# Poisson's ratio and volume per atom computed for a set of crystals that contain titanium

This table collects calculated Poisson's ratio and volume per atom for 9 crystals that contain titanium, obtained with SevenNet-l3i5 in SevenNet 0.13.0. Unlike the other columns, the mean atomic mass is not calculated but taken from the formula.

```
crystal              Poisson's ratio  mean atomic mass (u)  volume per atom (Å³)
LaTi2SbO6 (Cm)                  0.26                 45.24                 12.97
Sr2Ti2O5 (P4/mmm)               0.27                 39.00                 13.43
Ti3VMn4B4 (Amm2)                0.30                 38.13                  9.97
Ti2NiPtSi2 (Pmn2_1)             0.33                 67.61                 14.20
TiWO5 (Pmn2_1)                  0.33                 44.53                 13.59
TiTaAl4 (Amm2)                  0.36                 56.12                 16.14
Ti2Al9NiPt3 (R3)                0.37                 65.50                 16.49
Zr4Ti4Ag3Hg (I4mm)              0.37                 90.05                 19.69
TiO2 (P3_121)                   0.43                 26.62                 20.21
```

Most crystals with a larger volume per atom also show a higher Poisson's ratio. LaTi2SbO6 and Ti3VMn4B4 are one exception to this tendency: LaTi2SbO6 has the larger volume per atom (12.97 Å³ against 9.97 Å³), yet its Poisson's ratio is lower (0.26 against 0.30). Whether all of these crystals can be made is not shown by the calculations. Some exist only on paper.